The table lists density and formation energy for 10 crystals that contain aluminium. All values were calculated with PBE in VASP 6.6.1.

```
crystal     structure  density (g/cm³)  formation energy (eV/atom)
LaNbAlPbO6      F-43m            7.571                     -2.5705
Al7Cu            Cmmm            3.309                     -0.0332
AlGaAsN         I-4m2            4.645                     -0.3280
AlIn4Sb2N3        R3m            6.317                     -0.0837
AlInSe3          R-3c            5.334                     -0.5131
Al3GaCu2         Pmmm            4.657                     -0.0114
Al8Ni2PtRu         C2            5.706                     -0.5123
Al3B2AsN6        P3m1            3.756                     -0.5862
V3Al            Pm-3n            5.372                     -0.1399
TaAl2W           P3m1           10.448                      0.0811
```

Of all crystals in the table, TaAl2W has the highest formation energy, with 0.0811 eV/atom. LaNbAlPbO6 has the lowest, with -2.5705 eV/atom. In this table, the formation energy and the density show no clear relation.